Manganese-doped crystals that contain iron: change in volume per atom and maximum atomic spin moment

The table lists the change in volume per atom and maximum atomic spin moment of 8 manganese-doped crystals that contain iron. All values were calculated with r2SCAN in VASP 6.6.1.

| crystal | crystal structure | defect | change in volume (%) | max. spin moment of an atom (μB) |
|---|---|---|---|---|
| FeBO3 | R-3c | Mn-doped, cell of 40 atoms | -0.271 | 4.1 |
| BiFeO3 | R3c | Mn-doped, cell of 30 atoms | -0.034 | 4.0 |
| NaFeO2 | P4_12_12 | Mn-doped, cell of 32 atoms | -0.582 | 3.8 |
| KFeSe2 | C2/c | Mn-doped, cell of 32 atoms | 0.711 | 3.5 |
| Fe | bcc | Mn-doped, cell of 32 atoms | 0.796 | 3.4 |
| Fe2B | I4/mcm | Mn-doped, cell of 24 atoms | 0.559 | 2.8 |
| LiLa2FeO6 | R-3 | Mn-doped, cell of 40 atoms | 0.220 | 2.5 |
| BaAl9Fe2 | P6/mmm | Mn-doped, cell of 24 atoms | 1.681 | 2.4 |

Of all crystals in the table, Mn-doped BaAl9Fe2 has the largest change in volume per atom, at 1.681 %. The smallest change in volume per atom belongs to Mn-doped NaFeO2, at -0.582 %. Crystals with a larger change in volume per atom mostly have a smaller maximum atomic spin moment. This is a tendency, not a strict rule. An exception appears with Mn-doped KFeSe2 and Mn-doped LiLa2FeO6. Of the two, Mn-doped KFeSe2 has the larger change in volume per atom: 0.711 % versus 0.220 %. Its maximum atomic spin moment, however, is larger: 3.5 μB versus 2.5 μB.